The following table gathers 6 crystals of four elements. For each of them, the band gap and mean nearest-neighbour distance were obtained by calculation with PBE+U in SIESTA 5.4.2.

```
crystal     structure  band gap (eV)  mean nearest-neighbour distance (Å)
Ba2TiPbO6        Amm2            0.1                               2.1679
ZrHf2TiSe8      P-42m            0.4                               2.6334
Sr3Ti2PbO9     P4/mmm            0.5                               2.1626
Ba2HfPbO6      P4/mmm            0.8                               2.2884
SrCaTi2O6        Imm2            2.5                               2.0731
ZrHf2TiO8       P-42m            3.5                               2.0248
```

Of all the crystals in the table, ZrHf2TiO8 has the largest band gap, 3.5 eV, and Ba2TiPbO6 the smallest, 0.1 eV. The band gap tends to run against the mean nearest-neighbour distance. Crystals whose mean nearest-neighbour distance is larger mostly show a smaller band gap, though not in every case. Exceptions exist, and ZrHf2TiSe8 and Ba2TiPbO6 provide one. Although ZrHf2TiSe8 has the larger mean nearest-neighbour distance of the two, 2.6334 Å against 2.1679 Å, its band gap of 0.4 eV is larger than that of Ba2TiPbO6, 0.1 eV. The 3 crystals that contain lead have a mean band gap of 0.5 eV, the others one of 2.1 eV.